For this exercise we took 14 crystals that contain mercury and calculated their transverse speed of sound, elastic constant C11, mean nearest-neighbour distance and elastic constant C12 with Stillinger-Weber, using LAMMPS. The results are in the table.

```
crystal         structure  transverse speed of sound (km/s)  C11 (GPa)  mean nearest-neighbour distance (Å)  C12 (GPa)
ZnHg4S5             I-4m2                              1.75        112                                2.482       48.0
Zn3Hg3Se5S           P3m1                              1.89        101                                2.495       48.9
Hg3SeS2              P31m                              1.68         94                                2.550       49.0
Hg6TeSeS4            P3m1                              1.58         86                                2.563       47.4
Hg6TeSe3S2           P3m1                              1.50         77                                2.598       42.1
HgSe             wurtzite                              1.51         78                                2.634       40.2
HgSe          zinc blende                              1.51         70                                2.634       42.2
Hg4Te2SeS             R3m                              1.41         71                                2.651       37.9
Zn3Hg3Te5Se          P3m1                              1.57         73                                2.654       37.9
Zn2HgTe3             P3m1                              1.66         80                                2.662       38.4
Cd2Hg3Te2Se3          R3m                              1.64         75                                2.670       34.4
CdHg4Te4Se            I-4                              1.45         63                                2.724       33.2
Cd3Hg3Te5Se          P3m1                              1.61         70                                2.753       32.7
HgTe             wurtzite                              1.34         63                                2.797       33.6
```

Next we compared the transverse speed of sound with the elastic constant C11. Crystals with a higher transverse speed of sound mostly had a higher elastic constant C11 as well, though not in every case. The trend breaks for Cd3Hg3Te5Se and Hg6TeSe3S2. Although the transverse speed of sound of Cd3Hg3Te5Se is higher (1.61 km/s, compared with 1.50 km/s for Hg6TeSe3S2), the elastic constant C11 of Cd3Hg3Te5Se is lower (70 GPa, compared with 77 GPa).

Among the crystals, 4 contain zinc. Their mean transverse speed of sound was 1.72 km/s, while the others had a mean transverse speed of sound of 1.52 km/s. Looking down the transverse speed of sound column, we found the largest value for Zn3Hg3Se5S (1.89 km/s) and the smallest for HgTe (1.34 km/s).